This table collects the calculated density and lattice parameter b of 13 crystals of space group P2/m that contain gold. LAMMPS serves for all calculations, which use EAM.

```
crystal    density (g/cm³)   b (Å)
AuPd                  15.9  2.8252
Au2PdPt               18.2  2.8241
AgAu2Pt               17.8  2.8163
Ag2Au2Pt              16.4  2.8115
Ni2CuAu5              16.1  2.8047
AgAuPt2               18.5  2.7836
Fe3Au5                16.1  2.7790
Ni2Cu3Au3             13.7  2.7631
Fe3NiAu4              14.9  2.7581
CoCu3Au2              13.2  2.7500
Ni2AgAu               12.2  2.7415
NiCu2Au               12.2  2.7178
Cu5Au                 11.4  2.6193
```

The lattice parameter b and the density follow a common trend: where the lattice parameter b is larger, the density is usually higher too. Compared with AgAuPt2, AuPd has a larger lattice parameter b (2.8252 Å against 2.7836 Å), yet a lower density (15.9 g/cm³ against 18.5 g/cm³), contrary to the trend. We split the table into the 4 crystals that contain platinum and the others. Their mean density is 17.7 g/cm³ and 14.0 g/cm³, respectively.